**Computed effective electron mass, density, mean nearest-neighbour distance and band gap for crystals that contain nitrogen**

The effective electron mass, density, mean nearest-neighbour distance and band gap shown here for 9 crystals that contain nitrogen were not measured but calculated, with PBEsol as implemented in VASP 6.6.1.

```
crystal       structure  electron mass (mₑ)  density (g/cm³)  mean nearest-neighbour distance (Å)  band gap (eV)
Al6GaN7             R3m                 0.4              3.7                               1.8968           2.75
Mg3ZnC4N8          R-3m                 0.6              2.9                               1.4695           2.39
AlGa5N6              R3                 0.2              5.7                               1.9227           2.26
TiGeN2O              Cm                 1.5              3.9                               1.8030           2.09
ScInN2           Pna2_1                 0.5              5.3                               2.1075           2.01
AlGa5In2N8           Cm                 0.1              6.1                               1.9510           1.15
Sc3AlN4           P-6m2                 0.4              3.6                               2.0918           0.89
Rb2Ti2Cu2P3N       Fmm2                 1.0              3.7                               2.3298           0.52
Al4GaP4N           Imm2                 0.2              2.9                               2.1875           0.44
```

The band gap ranged from 0.44 eV for Al4GaP4N to 2.75 eV for Al6GaN7. A tendency was apparent for the band gap to be smaller in crystals whose mean nearest-neighbour distance was larger.

This did not hold for Al6GaN7 and Mg3ZnC4N8. The mean nearest-neighbour distance of Al6GaN7, 1.8968 Å, exceeded that of Mg3ZnC4N8, 1.4695 Å, but the band gap of Al6GaN7 was larger, at 2.75 eV against 2.39 eV. Although the mean nearest-neighbour distance of AlGa5N6, 1.9227 Å, was close to that of AlGa5In2N8, 1.9510 Å, their band gap differed markedly, at 2.26 eV and 1.15 eV.